### Comparing maximum atomic spin moment and density of states near the Fermi level across molybdenum-doped crystals

For 7 molybdenum-doped crystals, we compute the maximum atomic spin moment and density of states near the Fermi level with PBEsol, using the unnamed code, and collect the results in the table below.

\begin{tabular}{lrrrr}
\hline
crystal & crystal structure & defect & max. spin moment of an atom (μB) & DOS within 0.4 eV of the Fermi level (states/eV per atom) \\
\hline
Mn2AlB2 & Cmmm & Mo-doped, cell of 25 atoms & 0.475 & 0.58 \\
TiPt3 & Cu3Au type & Mo-doped, cell of 32 atoms & 0.899 & 0.83 \\
CrIr3 & Cu3Au type & Mo-doped, cell of 32 atoms & 1.764 & 0.75 \\
MnAlFe2 & Heusler & Mo-doped, cell of 32 atoms & 2.094 & 0.92 \\
MnNi3 & Cu3Au type & Mo-doped, cell of 32 atoms & 3.174 & 1.05 \\
Mn2CoNi9 & P4/mmm & Mo-doped, cell of 48 atoms & 3.264 & 1.14 \\
MnPdGe & P-62m & Mo-doped, cell of 27 atoms & 3.529 & 0.46 \\
\hline
\end{tabular}

The density of states near the Fermi level does not follow the maximum atomic spin moment in any clear way here. At 3.529 μB, the maximum atomic spin moment of Mo-doped MnPdGe is the largest maximum atomic spin moment in the table. The smallest maximum atomic spin moment belongs to Mo-doped Mn2AlB2, with 0.475 μB.